**Results for crystals of space group R3m: lattice parameter a and isotopically pure lattice thermal conductivity at 300 K**

The values below are lattice parameter a and isotopically pure lattice thermal conductivity at 300 K of 6 crystals of space group R3m, computed with PBEsol as implemented in the unnamed code. The mean atomic mass requires no calculation beyond the formula itself.

```
crystal  mean atomic mass (u)   a (Å)  lattice thermal conductivity at 300 K, single isotopes (W/(m K))
KNbO3                   36.00  5.6579                                                              8.27
HgS                    116.33  4.1574                                                              1.60
CdS                     72.23  4.1229                                                             12.41
Si3Sn                   50.74  4.0334                                                             48.87
Si3Ge                   39.22  3.8794                                                             75.64
ZnS                     48.72  3.7832                                                             39.84
```

Where the isotopically pure lattice thermal conductivity at 300 K is higher, the lattice parameter a is usually smaller. KNbO3 has a higher isotopically pure lattice thermal conductivity at 300 K than HgS (8.27 W/(m K) against 1.60 W/(m K)), yet its lattice parameter a is larger: 5.6579 Å against 4.1574 Å. Replacing one element by the next in its group lowers the isotopically pure lattice thermal conductivity at 300 K at each step: ZnS 39.84 W/(m K), CdS 12.41 W/(m K), HgS 1.60 W/(m K).